Computed layer spacing and net spin moment per atom of selected sheets that contain chromium

For 10 sheets that contain chromium, the layer spacing and net spin moment per atom given here were calculated with r2SCAN+rVV10, using the unnamed code.

```
crystal                                form  layer spacing (Å)  net moment per atom (μB)
CrH2O2                             2 layers              5.534                       0.8
CrBr2                              2 layers              6.208                       1.3
CrSBr                              2 layers              8.002                       1.0
CrSe2         parallel, Se over a deeper Se              5.772                       0.8
CrSiTe3                            2 layers              6.992                       0.6
MnCrAl2Cl4O4                       2 layers              7.805                       0.6
CrTe2                              2 layers              6.175                       0.9
CrCl3                              2 layers              5.769                       0.8
VCrP2Se8                           2 layers              6.474                       0.4
CrClO                              2 layers              7.713                       1.0
```

For the crystals listed, the net spin moment per atom and the layer spacing appear to be unrelated in any clear way. The net spin moment per atom ranges from 0.4 μB for VCrP2Se8 to 1.3 μB for CrBr2.